Crystals that contain selenium and their calculated band gaps

The table below gives the band gaps of 10 crystals that contain selenium, as calculated with HSE06@PBE in GPAW. All structures used here were first relaxed with PBEsol. Unlike the other columns, the mean atomic mass requires no calculation, being fixed by the formula.

| crystal | structure | mean atomic mass (u) | band gap (eV) |
|---|---|---|---|
| KSeCN | Pbcm | 36 | 4.61 |
| KLiSe | P4/nmm | 42 | 3.59 |
| MgZn3Se2S2 | Amm2 | 55 | 2.83 |
| CaY2Se4 | P2/m | 76 | 2.06 |
| Zn6Te3SeS2 | P31m | 77 | 1.19 |
| Zn2PbSeS2 | I-4m2 | 80 | 1.69 |
| Rb2GaInSe4 | I-42m | 84 | 2.86 |
| MgCd5Se6 | P3m1 | 88 | 1.64 |
| SnSe2 | Fd-3m | 92 | 0.82 |
| Mg2HgTe2Se | I-4m2 | 97 | 1.59 |

The band gap ranges from 0.82 eV for SnSe2 to 4.61 eV for KSeCN. As a rule, the mean atomic mass and the band gap move in opposite directions in this table, although individual crystals may depart from this. An exception is found in Rb2GaInSe4 and CaY2Se4. The mean atomic mass of Rb2GaInSe4 is higher (84 u against 76 u), but its band gap, at 2.86 eV, is larger than that of CaY2Se4, at 2.06 eV.